Calculated band gap and electron affinity for films that contain indium

The following 11 films that contain indium were calculated with WC in GPAW 26.7.0. The table gives their band gap and electron affinity. Geometries come from a prior relaxation with PBE.

| crystal | crystal structure | film | band gap (eV) | electron affinity (eV) |
|---|---|---|---|---|
| GaIn2SbP2(11-20) | P3m1 | 4.3 Å | 1.542 | 3.8 |
| In2AsP(11-20) | P3m1 | 8.6 Å | 1.237 | 4.0 |
| Ga4InAs5(100) | Imm2 | 8.3 Å | 1.046 | 3.9 |
| GaInSbAs(11-20) | R3m | 8.8 Å | 0.753 | 3.9 |
| GaInBiAs(11-20) | R3m | 8.9 Å | 0.492 | 4.0 |
| InBBiAs(11-20) | R3m | 8.3 Å | 0.456 | 4.0 |
| InSb(110) | zinc blende | 14.1 Å | 0.378 | 4.2 |
| In2PN(11-20) | P3m1 | 9.7 Å | 0.332 | 4.7 |
| InAs(110) | zinc blende | 17.5 Å | 0.316 | 4.4 |
| In2CS(11-20) | R3m | 11.5 Å | 0.286 | 4.4 |
| Al2InSb2As(11-20) | P3m1 | 6.6 Å | 0.249 | 4.7 |

The electron affinity mostly decreases as the band gap increases, with some exceptions. Compare In2AsP(11-20) and GaInSbAs(11-20): the band gap is 1.237 eV for In2AsP(11-20) and 0.753 eV for GaInSbAs(11-20), so In2AsP(11-20) has the larger band gap. Its electron affinity is nevertheless larger, at 4.0 eV against 3.9 eV.